# Table of net spin moments per atom for crystals that contain chromium

Using SIESTA, I obtained the net spin moments per atom of 10 crystals that contain chromium at the BLYP level. These calculated values are listed in the table. For the geometries, I used structures relaxed beforehand with a different method, PBEsol. The mean atomic mass column requires no calculation, as it is determined by the formula of each crystal.

| crystal | structure | net moment per atom (μB) | mean atomic mass (u) |
|---|---|---|---|
| MgCr2O4 | spinel | 0.857 | 27 |
| CaY2CrO6 | R-3 | 0.200 | 37 |
| YCrO3 | Pnma | 0.600 | 38 |
| TiCrCuS4 | Ima2 | 0.425 | 42 |
| CrPbO4 | Cmmm | 0.331 | 54 |
| NbCrWN3 | R32 | 0.260 | 62 |
| TiCrCuSe4 | Ima2 | 0.427 | 68 |
| Cr2CdSe4 | spinel | 0.857 | 76 |
| TiCrCuTe4 | Ima2 | 0.426 | 96 |
| CrHg6 | Fm-3m | 0.535 | 179 |

I see no systematic connection between the net spin moment per atom and the mean atomic mass in these data. The net spin moment per atom does not vary monotonically along the series TiCrCuS4 0.425 μB, TiCrCuSe4 0.427 μB, TiCrCuTe4 0.426 μB, in which a single element moves down its group.